## Crystals of space group P-6m2, calculated longitudinal speed of sound and Debye temperature

Listed below are 10 crystals of space group P-6m2 with their longitudinal speed of sound and Debye temperature, as computed with HSE06 in the unnamed code.

| crystal | longitudinal speed of sound (km/s) | elastic Debye temperature (K) |
|---|---|---|
| TaRuGe | 5.4 | 376 |
| RuMoGe | 6.2 | 430 |
| NbRuGe | 6.1 | 430 |
| VRuGe | 6.0 | 396 |
| BaSrO2 | 4.8 | 320 |
| LaAlGa | 5.2 | 367 |
| CrMoP2 | 8.3 | 707 |
| Ti3MoN4 | 9.6 | 870 |
| Ta3MoN4 | 7.1 | 623 |
| V3MoN4 | 10.3 | 1018 |

The Debye temperature ranges from 320 K for BaSrO2 to 1018 K for V3MoN4. In general, the Debye temperature is higher where the longitudinal speed of sound is higher. In the series VRuGe 396 K, NbRuGe 430 K, TaRuGe 376 K, in which one element is replaced by the next member of its group, the Debye temperature does not change monotonically.